For 8 crystals of space group P-1 that contain tin, the density, band gap and lattice parameter a were calculated with r2SCAN in the unnamed plane-wave code, and the results are collected in the following table. The mean atomic mass given in the table is not a result of the calculations but follows directly from the formula.

| crystal | density (g/cm³) | mean atomic mass (u) | band gap (eV) | a (Å) |
|---|---|---|---|---|
| CaCuAuSn2 | 7.8 | 107.6 | 0.0 | 4.941 |
| ZnSn3O4 | 5.7 | 60.7 | 1.3 | 6.085 |
| MgSn3O4 | 5.2 | 55.6 | 1.5 | 6.068 |
| Si4GeSn | 3.7 | 50.6 | 0.7 | 6.921 |
| ZrGe2SnO8 | 6.7 | 40.3 | 3.4 | 4.921 |
| Zr2SiSnO8 | 5.6 | 38.1 | 3.3 | 4.718 |
| ZrSiGeSnO8 | 5.9 | 36.6 | 3.2 | 4.601 |
| SiGe2SnO8 | 6.1 | 35.0 | 2.7 | 4.459 |

The band gap and the mean atomic mass are broadly related in the opposite sense, a larger band gap usually going with a lower mean atomic mass. An exception is provided by ZrGe2SnO8 and SiGe2SnO8. The band gap is larger for ZrGe2SnO8, at 3.4 eV compared with 2.7 eV, yet the mean atomic mass of ZrGe2SnO8 is higher, at 40.3 u compared with 35.0 u.